This section reports calculated volume per atom, formation energy, density and density of states near the Fermi level for 12 crystals that contain silicon. All values come from LDA calculations carried out in VASP 6.6.1.

| crystal | volume per atom (Å³) | formation energy (eV/atom) | density (g/cm³) | DOS within 0.2 eV of the Fermi level (states/eV per atom) |
|---|---|---|---|---|
| IrSi (Pnma) | 13.92 | -0.724 | 13.14 | 0.372 |
| PdPtRuSi3 (P4mm) | 13.32 | -0.405 | 10.12 | 0.396 |
| ZrPtSi2 (Pmn2_1) | 15.28 | -0.793 | 9.31 | 0.273 |
| HfWSi4 (F222) | 14.33 | -0.456 | 9.17 | 0.288 |
| CdSiBi2 (P-4m2) | 26.44 | 0.275 | 8.77 | 0.481 |
| NbW2Si6 (C222) | 13.49 | -0.467 | 8.60 | 0.242 |
| PdSi (CsCl type) | 13.62 | -0.346 | 8.20 | 0.333 |
| HfVSi2 (Pmn2_1) | 14.49 | -0.652 | 8.18 | 0.641 |
| ZrHfV2Si4 (Pm) | 14.65 | -0.672 | 6.86 | 0.655 |
| Ti3Co3Si2Ge (P-6) | 12.49 | -0.839 | 6.64 | 0.775 |
| Zr2NiRuSi2 (R-3m) | 16.87 | -0.391 | 6.54 | 0.387 |
| ZrVSi2 (Pmn2_1) | 14.81 | -0.694 | 5.56 | 0.662 |

No clear relationship between the volume per atom and the formation energy emerges from this table. In terms of volume per atom, CdSiBi2 (26.44 Å³) and Ti3Co3Si2Ge (12.49 Å³) mark the two ends of the range.